### Data on point defects in crystals that contain selenium: gap between filled and empty levels, defect formation energy and outward shift of the neighbours

This table collects the calculated gap between filled and empty levels, defect formation energy and outward shift of the neighbours of 11 point defects in crystals that contain selenium. All values come from r2SCAN+D3(BJ) calculations carried out in VASP 6.6.1.

| crystal | crystal structure | defect | gap between filled and empty levels (eV) | defect formation energy (eV) | mean outward shift of neighbours (Å) |
|---|---|---|---|---|---|
| HfSn2SeS5 | P3m1 | S-on-Se antisite, cell of 36 atoms | 1.24 | -0.3 | -0.021 |
| ZrTiSe2S2 | P3m1 | S-on-Se antisite (next to 3 Ti), cell of 24 atoms | 0.34 | -0.3 | -0.035 |
| Mo4Te3SeS4 | P3m1 | Te vacancy (site 2 of 3), cell of 35 atoms | 0.04 | 1.7 | -0.099 |
| Hf2Sn2Se5S3 | Pm | Se vacancy (site 4 of 5), cell of 23 atoms | 0.00 | 2.1 | 0.104 |
| Mo2TeSe3 | P3m1 | Te vacancy, cell of 23 atoms | 0.34 | 2.3 | -0.077 |
| GaInSe2 | P3m1 | Se vacancy (site 2 of 4), cell of 31 atoms | 0.62 | 2.4 | -0.251 |
| InSe | R3m | Se vacancy (site 1 of 2), cell of 27 atoms | 0.86 | 2.6 | -0.318 |
| SiSe2 | P2_1/c | Si vacancy (site 1 of 2), cell of 23 atoms | 2.07 | 2.7 | -0.445 |
| WMoSe4 | P-6m2 | Se vacancy (next to 3 W), cell of 23 atoms | 0.67 | 3.3 | -0.078 |
| Mo2TeSeS2 | P3m1 | Se-on-Mo antisite (next to 3 S and 3 Te), cell of 24 atoms | 0.00 | 4.9 | 0.149 |
| W2SeS3 | R3m | W vacancy (next to 6 S), cell of 23 atoms | 0.00 | 6.5 | 0.028 |

At 0.149 Å, the outward shift of the neighbours of the Se-on-Mo antisite in Mo2TeSeS2 is the largest in the table. The outward shift of the neighbours of the Si vacancy in SiSe2, at -0.445 Å, is the smallest. The gaps between filled and empty levels and outward shifts of the neighbours broadly run in opposite directions: crystals with a larger gap between filled and empty levels mostly show a smaller outward shift of the neighbours.

The S-on-Se antisite in HfSn2SeS5 is an exception: its gap between filled and empty levels is larger than that of the Te vacancy in Mo4Te3SeS4 (1.24 eV against 0.04 eV), yet its outward shift of the neighbours is larger (-0.021 Å against -0.099 Å). The 6 crystals that contain sulfur have a mean outward shift of the neighbours of 0.021 Å, against -0.234 Å for the rest.

Only neutral defects are included, and their energies are stated relative to the pure elements as the source and sink of atoms.